Calculations with PBE in CP2K were carried out for 12 films that contain germanium. The resulting work function and density of states near the Fermi level are summarized in the table. Prior to these calculations, the structures were relaxed with LDA.

```
crystal         crystal structure                    film  work function (eV)  DOS within 0.2 eV of the Fermi level (states/eV per atom)
Si3Ge2C(100)                I-4m2                   7.2 Å                4.76                                                        0.2
LaAlGe(110)                I4_1md                   4.5 Å                3.37                                                        0.3
MoSiGe(100)                Pmn2_1                   8.4 Å                4.67                                                        0.3
Ni2SiGe(001)                 P2_1                   4.6 Å                4.65                                                        0.4
GeSn(10-10)             NiAs type                  10.1 Å                4.13                                                        0.4
NiPdGe2(010)               Pmc2_1                  11.9 Å                4.27                                                        0.4
Ni3SiGe2(100)                   –  8 Å, Si at the surface                4.80                                                        0.5
HfTiSi3Ge(100)                 C2                   6.4 Å                4.18                                                        0.6
MnCrGe2(110)              Heusler                   8.2 Å                4.59                                                        0.6
TaSiGe(010)                  Fdd2                   6.5 Å                4.44                                                        0.7
NiGe(010)                    Pnma                   3.4 Å                4.82                                                        0.8
TiTaGe2(010)                 Amm2                   6.0 Å                3.86                                                        0.9
```

For the crystals considered here, density of states near the Fermi level and work function vary largely independently of each other. The density of states near the Fermi level is highest for TiTaGe2(010) (0.9 states/eV per atom) and lowest for Si3Ge2C(100) (0.2 states/eV per atom).